Below are the mean nearest-neighbour distance and density of 6 crystals with the fcc structure, obtained from r2SCAN+D4 calculations in VASP.

| crystal | mean nearest-neighbour distance (Å) | density (g/cm³) |
|---|---|---|
| K | 4.75 | 0.857 |
| Ca | 3.93 | 1.555 |
| Sb | 3.35 | 7.585 |
| Mg | 3.17 | 1.792 |
| Ag | 2.89 | 10.507 |
| Al | 2.81 | 2.858 |

Ordered by mean nearest-neighbour distance, the crystals fall roughly into the reverse order of density. Compared with Mg, Sb has a larger mean nearest-neighbour distance (3.35 Å against 3.17 Å) but a higher density (7.585 g/cm³ against 1.792 g/cm³), contrary to the trend. No crystal in the table exceeds K in mean nearest-neighbour distance, at 4.75 Å, and none falls below Al, at 2.81 Å.